The following table holds calculated mean nearest-neighbour distance and effective hole mass for 17 sheets that contain selenium. The calculations used r2SCAN+D3(BJ) and were run in GPAW 26.7.0.

<table>
<tr><th>crystal</th><th>form</th><th>mean nearest-neighbour distance (Å)</th><th>hole mass (mₑ)</th></tr>
<tr><td>Sn4TeSe4S3</td><td>2 layers</td><td>2.656</td><td>0.43</td></tr>
<tr><td>ZrPtSe2S2</td><td>single layer</td><td>2.466</td><td>0.68</td></tr>
<tr><td>AlSe</td><td>4 layers</td><td>2.452</td><td>0.79</td></tr>
<tr><td>Ga2SeS</td><td>single layer</td><td>2.399</td><td>3.10</td></tr>
<tr><td>PtSnSe2S2</td><td>single layer</td><td>2.464</td><td>0.52</td></tr>
<tr><td>GaInSeS</td><td>single layer</td><td>2.492</td><td>0.66</td></tr>
<tr><td>Hf3SeS5</td><td>2 layers</td><td>2.555</td><td>0.27</td></tr>
<tr><td>Sn2SeS3</td><td>single layer</td><td>2.586</td><td>0.47</td></tr>
<tr><td>MoSe2</td><td>single layer</td><td>2.534</td><td>0.61</td></tr>
<tr><td>Ga2In2Se3S</td><td>2 layers</td><td>2.509</td><td>3.14</td></tr>
<tr><td>WMoSe4</td><td>2 layers</td><td>2.525</td><td>1.29</td></tr>
<tr><td>WTeSe</td><td>3 layers</td><td>2.598</td><td>0.75</td></tr>
<tr><td>ZrSn3Se8</td><td>single layer</td><td>2.708</td><td>0.41</td></tr>
<tr><td>GeSn2Se6</td><td>2 layers</td><td>2.627</td><td>0.34</td></tr>
<tr><td>Ga4Se3S</td><td>2 layers</td><td>2.411</td><td>3.30</td></tr>
<tr><td>BiSbTe2Se</td><td>single layer</td><td>2.971</td><td>0.47</td></tr>
<tr><td>Sn2Se3S</td><td>2 layers</td><td>2.642</td><td>0.38</td></tr>
</table>

The largest effective hole mass in the table belongs to Ga4Se3S, the smallest effective hole mass to Hf3SeS5. Crystals with a larger effective hole mass tend to have a smaller mean nearest-neighbour distance, though not without exception. Compare BiSbTe2Se and Hf3SeS5: the first has the larger effective hole mass, 0.47 mₑ against 0.27 mₑ, but its mean nearest-neighbour distance is larger, 2.971 Å against 2.555 Å. The tendency also fails for WMoSe4 and PtSnSe2S2. Of the two, WMoSe4 has the larger effective hole mass, at 1.29 mₑ against 0.52 mₑ, while its mean nearest-neighbour distance (2.525 Å) is larger than that of PtSnSe2S2 (2.464 Å). Averaged over the 4 crystals that contain gallium, the effective hole mass is 2.55 mₑ. Over the remaining crystals it is 0.57 mₑ.